Calculated substitution energy, density of states near the Fermi level and distance to the site's neighbours of point defects in crystals that contain calcium

We calculated the substitution energy, density of states near the Fermi level and distance to the site's neighbours of 10 point defects in crystals that contain calcium with r2SCAN. The calculations were run in the unnamed plane-wave code. The results are in the table.

| crystal | crystal structure | defect | substitution energy (eV) | DOS within 0.4 eV of the Fermi level (states/eV per atom) | mean distance to neighbours (Å) |
|---|---|---|---|---|---|
| CaB3C3 | R3m | Ce-doped, cell of 28 atoms | -1.2 | 0.280 | 2.7267 |
| CaSi2 | R-3m | La-doped, cell of 24 atoms | -0.3 | 0.208 | 3.1106 |
| CaCdBiF | P4/nmm | Te-doped, cell of 32 atoms | -0.3 | 0.108 | 3.3009 |
| CaAu2Ge2 | I4/mmm | As-doped, cell of 25 atoms | -0.1 | 0.282 | 2.7051 |
| CaRu4Sn6 | I-42m | Al-doped, cell of 33 atoms | 0.3 | 0.711 | 2.6372 |
| CaCu2O3 | Pmmn | Sr-doped, cell of 48 atoms | 0.3 | 0.267 | 2.5296 |
| Ca3InO | Pm-3m | Hf-doped, cell of 35 atoms | 0.7 | 0.451 | 2.1091 |
| CaCuP | P6_3/mmc | Hg-doped, cell of 24 atoms | 1.6 | 0.272 | 2.4935 |
| SrCa2Cu3O6 | Cmmm | N-doped, cell of 24 atoms | 4.6 | 0.284 | 1.8688 |
| CaCuO2 | P4/mmm | Ag-doped, cell of 32 atoms | 6.7 | 0.241 | 2.6076 |

The largest distance to the site's neighbours belongs to Te-doped CaCdBiF, with 3.3009 Å. The smallest distance to the site's neighbours belongs to N-doped SrCa2Cu3O6, with 1.8688 Å. In most cases, a larger distance to the site's neighbours goes with a lower substitution energy. There may be exceptions. Compare Ag-doped CaCuO2 with Hf-doped Ca3InO. The distance to the site's neighbours is larger for Ag-doped CaCuO2 (2.6076 Å) than for Hf-doped Ca3InO (2.1091 Å). But the substitution energy of Ag-doped CaCuO2 (6.7 eV) is higher than that of Hf-doped Ca3InO (0.7 eV).

All defects here are neutral. The energies assume that atoms are exchanged with the pure elements.